Computed Young's modulus, Poisson's ratio, formation energy and mean nearest-neighbour distance of crystals of space group Amm2

For 14 crystals of space group Amm2, PET-OMat-S calculations in UPET yield the Young's modulus, Poisson's ratio, formation energy and mean nearest-neighbour distance shown in the table.

```
crystal        Young's modulus (GPa)  Poisson's ratio  formation energy (eV/atom)  mean nearest-neighbour distance (Å)
Th3Co3Sn2Pb                   118.87           0.3103                     -0.4459                               2.8211
Hg4TeSeS2                      36.08           0.3569                     -0.1316                               2.6601
Zr2CoAg                        68.60           0.3965                     -0.0930                               2.6502
TaV2Mn3Sn2                    141.36           0.2622                      0.0277                               2.6436
ZrTiVSi3                      169.84           0.2827                     -0.5360                               2.6393
Al4SbAs3                       89.32           0.2571                     -0.3696                               2.5101
Co5Pd                         216.95           0.2919                      0.0427                               2.4691
Ti3CoPt2Si2Ge                 204.63           0.3042                     -0.8298                               2.4334
Al4AsP3                       112.87           0.2619                     -0.5874                               2.3959
ZrHfTiAlN                     211.58           0.2381                     -0.9923                               2.3122
Hf3Nb3B4                      282.96           0.2565                     -0.5480                               2.2506
TaNb4N5                       524.87           0.2278                     -1.1586                               2.2393
Nb2WCN2                       543.90           0.2268                     -0.7388                               2.2160
Zr2TiMoN2                     245.44           0.2933                     -1.0858                               2.1337
```

A larger mean nearest-neighbour distance usually goes with a higher formation energy in this set. One exception is Th3Co3Sn2Pb compared with Co5Pd. Its mean nearest-neighbour distance is larger (2.8211 Å against 2.4691 Å), while its formation energy is lower (-0.4459 eV/atom against 0.0427 eV/atom). The 4 crystals that contain nitrogen have a mean formation energy of -0.9939 eV/atom, the others -0.3471 eV/atom.